Calculated maximum atomic spin moment, maximum gap near the Fermi level, substitution energy and change in volume per atom for point defects in crystals that contain oxygen

Using VASP 6.6.1, the maximum atomic spin moment, maximum gap near the Fermi level, substitution energy and change in volume per atom of the 12 point defects in crystals that contain oxygen collected in this table were computed with r2SCAN.

| crystal | crystal structure | defect | max. spin moment of an atom (μB) | max. gap near the Fermi level (eV) | substitution energy (eV) | change in volume (%) |
|---|---|---|---|---|---|---|
| NaNO3 | R-3c | Zn-doped, cell of 40 atoms | 0.08 | 3.2 | 3.086 | -3.0 |
| MgMoO4 | P2/c | V-doped, cell of 24 atoms | 0.25 | 2.5 | 1.274 | -1.2 |
| BiFeO3 | R3c | Co-doped, cell of 30 atoms | 3.95 | 0.6 | 1.515 | -0.6 |
| Ba2NbFeO6 | Fm-3m | Sn-doped, cell of 40 atoms | 4.12 | 0.6 | 5.772 | -0.2 |
| Sr2PdO3 | Immm | N-doped, cell of 30 atoms | 0.48 | 0.4 | 4.491 | 0.6 |
| GeSn3O8 | Immm | N-doped, cell of 24 atoms | 0.62 | 1.6 | 4.388 | 0.9 |
| Na2WO4 | spinel | Nb-doped, cell of 28 atoms | 0.20 | 5.1 | 1.377 | 0.9 |
| ScAlO3 | R32 | Zn-doped, cell of 40 atoms | 0.12 | 4.7 | 6.118 | 1.3 |
| LaNbO4 | C2/c | Sr-doped, cell of 24 atoms | 0.08 | 4.6 | 4.443 | 2.1 |
| Mg3ZnO4 | C2/m | Au-doped, cell of 32 atoms | 0.51 | 1.2 | 5.226 | 3.1 |
| SrLaAlO4 | I4mm | Hg-doped, cell of 35 atoms | 0.23 | 2.6 | 10.769 | 4.9 |
| BPO4 | I-4 | Cd-doped, cell of 30 atoms | 0.09 | 5.8 | 6.064 | 15.9 |

At the upper end of the range of substitution energy lies Hg-doped SrLaAlO4 with 10.769 eV, and at the lower end V-doped MgMoO4 with 1.274 eV. There is a general tendency for the substitution energy to be higher where the change in volume per atom is larger. An exception is Sr-doped LaNbO4: its change in volume per atom (2.1 %) is larger than that of Sn-doped Ba2NbFeO6 (-0.2 %), yet its substitution energy, 4.443 eV, is lower than that of Sn-doped Ba2NbFeO6 (5.772 eV).

Defect energies are for neutral defects, with atoms exchanged with the pure elements.